Table of mean nearest-neighbour distance and formation energy for crystals that contain silicon

Calculated mean nearest-neighbour distance and formation energy of 13 crystals that contain silicon. Method PBE, program GPAW 26.7.0.

```
crystal      structure  mean nearest-neighbour distance (Å)  formation energy (eV/atom)
Si2GeSnO8         Immm                                1.847                      −1.981
Si3GeSnC5       C222_1                                1.944                       0.146
HfSi2C3         P6_3mc                                1.946                      −0.062
Si4Ge2Sn3C5         Cm                                2.056                       0.398
Si3Ge               R3                                2.380                       0.027
TiVSi4          P2_1/m                                2.486                      −0.413
Zr3Co2WSi3        Amm2                                2.524                      −0.743
BaGaNi2Si         I4mm                                2.537                      −0.433
MoSiGe          P2_1/m                                2.552                      −0.312
Nb4FeSi         P4/mcc                                2.574                      −0.315
TiSi              Cmmm                                2.642                      −0.525
Hf6TaSi7          C2/m                                2.646                      −0.491
BaIn4Si3        P4/mmm                                2.867                       0.010
```

Of all entries, Si4Ge2Sn3C5 has the highest formation energy and Si2GeSnO8 the lowest formation energy, with 0.398 eV/atom and −1.981 eV/atom. In this table, mean nearest-neighbour distance does not follow formation energy in any clear way. The 3 crystals that contain carbon have a mean formation energy of 0.161 eV/atom, the others −0.518 eV/atom.